Calculated ionisation energy, band gap and electron affinity of films that contain aluminium

Below are 16 films that contain aluminium with their ionisation energy, band gap and electron affinity. I computed every value in GPAW at the HSE06@PBE level. The geometries were relaxed with PBE in a separate step before I ran these calculations.

```
crystal          crystal structure                     film  ionisation energy (eV)  band gap (eV)  electron affinity (eV)
Al4GaAs2P3(100)               Imm2                    4.0 Å                     6.3            2.8                     3.4
Al2GaInP4(010)                  Cm                    4.0 Å                     6.3            2.8                     3.4
AlN(0001)                 P6_3/mmc                   10.5 Å                     6.2            4.5                     1.7
GaAlP2(100)                  P-4m2                   17.5 Å                     6.0            1.9                     4.1
AlBN2(010)                      Cm                    5.3 Å                     5.9            3.1                     2.8
Al3GaAs3P(010)                  Cm                    8.0 Å                     5.8            1.9                     3.9
AlAs(110)              zinc blende                   12.2 Å                     5.7            1.7                     4.0
Al2GaAs3(100)                 Imm2                    8.1 Å                     5.6            1.8                     3.8
Al6Sb2AsP3(100)                 C2                   12.3 Å                     5.6            1.5                     4.1
AlIn2As2P(010)                  Cm                    8.4 Å                     5.6            1.9                     3.7
AlGa2As3(11-20)               P3m1                    6.1 Å                     5.5            0.9                     4.6
YAl3N4(010)                     Cm                    8.2 Å                     5.1            3.0                     2.1
AlGa2SbAs2(100)               Imm2                    8.4 Å                     5.1            1.3                     3.8
Al2InSb3(11-20)               P3m1                    9.0 Å                     5.1            1.4                     3.7
Al2GaSbAs2(010)                  –  12 Å, Sb at the surface                     4.9            1.2                     3.8
NaAlAsI(110)                  Fmmm                   11.7 Å                     4.7            1.3                     3.4
```

In this table AlN(0001) reaches the largest band gap, 4.5 eV, while AlGa2As3(11-20) has the smallest band gap, 0.9 eV. Crystals with a larger band gap mostly have a higher ionisation energy as well. This does not hold for YAl3N4(010) and AlAs(110): YAl3N4(010) has the larger band gap of the two, 3.0 eV against 1.7 eV, and still the lower ionisation energy, 5.1 eV against 5.7 eV. The mean band gap comes to 3.5 eV over the 3 crystals that contain nitrogen, and to 1.7 eV over all others.